The table lists the work function and density of states near the Fermi level of 8 single layers, which I calculated with optB88-vdW in CP2K. Before these calculations, the structures were relaxed with PBE+D3(BJ).

| crystal | work function (eV) | DOS within 0.2 eV of the Fermi level (states/eV per atom) |
|---|---|---|
| ZrHfTaSe6 | 5.1 | 0.32 |
| Zr2HfTaS8 | 5.6 | 0.35 |
| ZrTe2 | 5.0 | 0.32 |
| Ta2PdSe6 | 5.2 | 0.13 |
| TaWS4 | 6.0 | 0.41 |
| LiTa2S4 | 6.0 | 0.37 |
| TaMoSe4 | 5.5 | 0.61 |
| VWS4 | 6.1 | 0.51 |

The density of states near the Fermi level and the work function tend to go together: a higher density of states near the Fermi level mostly comes with a larger work function. This does not hold for TaMoSe4 and LiTa2S4. With 0.61 states/eV per atom against 0.37 states/eV per atom, TaMoSe4 has the higher density of states near the Fermi level, yet its work function is smaller: 5.5 eV against 6.0 eV. Taking the 4 crystals that contain sulfur separately, I get a mean work function of 5.9 eV. The other crystals average 5.2 eV.